**Densities of states near the Fermi level of crystals of three elements**

Below are the densities of states near the Fermi level of 13 crystals of three elements. They were calculated with ABINIT, using PBEsol. Mean atomic masses were taken from the formulas and did not come from the calculations.

| crystal | structure | mean atomic mass (u) | DOS within 0.2 eV of the Fermi level (states/eV per atom) |
|---|---|---|---|
| In2AgSn2 | I4/mmm | 115.0 | 0.41 |
| In4Sb3As | P3m1 | 112.4 | 0.04 |
| PtIrSi2 | Pmn2_1 | 110.9 | 0.13 |
| La3ZrO | Pm-3m | 104.8 | 1.02 |
| Co2RhRu | P3m1 | 80.5 | 1.05 |
| GaCuSe2 | I4_1/amd | 72.8 | 0.40 |
| Al4Sb3N | P-43m | 60.9 | 0.37 |
| Ga2AsN | Pmn2_1 | 57.1 | 0.05 |
| Hf2Ti3N5 | I4/mmm | 57.1 | 0.40 |
| Ti3Al4Mo3 | Amm2 | 53.9 | 0.43 |
| ZrVSi2 | Immm | 49.6 | 0.56 |
| CaCdO2 | P4/mmm | 46.1 | 0.10 |
| Ti3NbSi4 | Pmmm | 43.6 | 0.58 |

No clear relation between density of states near the Fermi level and mean atomic mass was seen in this table. The calculated density of states near the Fermi level was highest for Co2RhRu (1.05 states/eV per atom) and lowest for In4Sb3As (0.04 states/eV per atom).